Below you find the work function and density of states near the Fermi level of 10 films that contain copper. None of these values were measured. They were calculated with r2SCAN in VASP 6.6.1. All structures had been relaxed in advance. That relaxation used PBEsol, a different method.

```
crystal         crystal structure                     film  work function (eV)  DOS within 0.2 eV of the Fermi level (states/eV per atom)
Zr4CuAg(100)                 C2/m                    5.7 Å               3.810                                                       1.93
Hf2Cu(100)                 I4/mmm                    6.3 Å               3.352                                                       1.00
ZnCuSe2(11-20)                R3m                    3.9 Å               5.958                                                       0.80
MgAl2Cu(001)                 Cmcm                    3.6 Å               4.217                                                       0.76
AlNi2Cu(110)                 Pmm2                    4.2 Å               4.848                                                       0.67
Al2Cu(001)                   P2/m                   13.2 Å               4.190                                                       0.33
Al2Cu3(001)                  C2/m                    5.2 Å               4.564                                                       0.32
CuAu(110)                  P4/mmm                    4.0 Å               5.136                                                       0.31
Ca2CuO3(010)                 Immm                    5.7 Å               3.725                                                       0.29
Cu3Au2(0001)                    –  10 Å, Au at the surface               4.875                                                       0.29
```

Let us start with the work function. ZnCuSe2(11-20) has the largest work function in the table, at 5.958 eV. Hf2Cu(100) has the smallest, at 3.352 eV. The work function does not rise or fall in any clear way with the density of states near the Fermi level. For these crystals, the two seem unrelated.